# Surface energy and density of states near the Fermi level of films with (311) faces

The surface energy and density of states near the Fermi level given below for 9 films with (311) faces come from calculations with PBEsol in the unnamed code.

```
crystal     crystal structure    film  surface energy (J/m²)  DOS within 0.2 eV of the Fermi level (states/eV per atom)
Cu(311)                   fcc  10.7 Å                    1.9                                                       0.29
Rh(311)                   fcc   4.6 Å                    2.9                                                       1.98
Ni3Ge(311)         Cu3Au type   6.4 Å                    2.4                                                       1.13
ThB6(311)               Pm-3m   3.7 Å                    2.4                                                       0.44
LaH2(311)            fluorite  10.1 Å                    1.3                                                       0.38
FeNi3(311)         Cu3Au type   4.2 Å                    2.8                                                       1.05
MnNi3(311)         Cu3Au type   5.3 Å                    2.8                                                       1.35
Ni3Si(311)         Cu3Au type   5.2 Å                    2.6                                                       0.88
CuAu3(311)         Cu3Au type   4.8 Å                    1.2                                                       0.29
```

On the whole, crystals with a higher surface energy also tend to have a higher density of states near the Fermi level, although the trend is not without exceptions. Ni3Si(311) and Ni3Ge(311) go against this tendency: with a surface energy of 2.6 J/m², Ni3Si(311) exceeds Ni3Ge(311) (2.4 J/m²) in this respect, yet its density of states near the Fermi level, 0.88 states/eV per atom, is lower than that of Ni3Ge(311), 1.13 states/eV per atom.